The shear modulus and formation energy given below for 10 crystals that contain phosphorus were obtained from PET-OMat-S calculations performed with UPET 0.3.1. The mean atomic mass is fixed by the chemical formula and is therefore not a result of the calculations.

```
crystal     structure  shear modulus (GPa)  mean atomic mass (u)  formation energy (eV/atom)
Ni2PCl          P-4m2                   23                    46                       −0.28
Al3Ga2Sb4P        R3m                   30                    74                       −0.19
Ga2In2SbP3         Cm                   31                    73                       −0.22
AlIn4BAs5P         Cm                   31                    75                       −0.11
Ga4AsP3            Cm                   46                    56                       −0.39
Si3P4           P-43m                   57                    30                       −0.12
CaCoPdP2        I-4m2                   61                    53                       −0.78
Ta3Nb3As5P         Cm                   94                   102                       −0.65
CrCo2ReP2      Pmn2_1                  111                    70                       −0.47
TaNbP2             P1                  112                    84                       −0.95
```

- The values of shear modulus span the interval between 23 GPa, for Ni2PCl, and 112 GPa, for TaNbP2.
- Crystals with a higher formation energy generally have a lower shear modulus, although the trend is not without exceptions.
- The trend does not hold for Si3P4 and Ni2PCl. The formation energy is higher for Si3P4 (−0.12 eV/atom) than for Ni2PCl (−0.28 eV/atom), but the shear modulus of Si3P4, 57 GPa, is higher than the 23 GPa of Ni2PCl.
- The 3 crystals that contain gallium have a mean shear modulus of 36 GPa, compared with 70 GPa for the remainder.